**Crystals that contain oxygen and their calculated band gap, birefringence, electronic permittivity and mean nearest-neighbour distance**

The following table holds calculated values. It gives the band gap, birefringence, electronic permittivity and mean nearest-neighbour distance for 11 crystals that contain oxygen. The calculations used PBE in Quantum ESPRESSO.

\begin{tabular}{lrrrrr}
\hline
crystal & structure & band gap (eV) & birefringence, extraordinary less ordinary index & electronic relative permittivity & mean nearest-neighbour distance (Å) \\
\hline
TiO2 & P4\_2/nmc & 2.556 & -0.479 & 7.749 & 1.89 \\
TeO2 & P4\_32\_12 & 2.764 & 0.155 & 5.735 & 1.92 \\
ZrO2 & P4\_2/mnm & 3.565 & 0.145 & 5.067 & 2.12 \\
Sr2TiSnO6 & I4/m & 2.826 & 0.018 & 5.000 & 2.11 \\
Ba2LaNbO6 & Fm-3m & 3.075 & 0.000 & 4.810 & 2.26 \\
Ba2YBiO6 & Fm-3m & 1.956 & 0.000 & 4.790 & 2.32 \\
Sc2O3 & R-3c & 4.193 & -0.081 & 4.719 & 2.07 \\
Ba2YTaO6 & Fm-3m & 3.458 & 0.000 & 4.568 & 2.23 \\
YAsO4 & I4\_1/amd & 3.630 & 0.148 & 3.606 & 1.83 \\
RbIO3 & R3m & 2.853 & -0.136 & 3.355 & 2.09 \\
NaO & P-62m & 1.774 & 0.135 & 2.489 & 1.97 \\
\hline
\end{tabular}

The highest electronic permittivity belongs to TiO2. The lowest electronic permittivity belongs to NaO. Knowing the electronic permittivity of a crystal here says little about its band gap. Ba2LaNbO6 and Sc2O3 have nearly the same electronic permittivity, 4.810 and 4.719. Their band gap differs clearly, with 3.075 eV against 4.193 eV.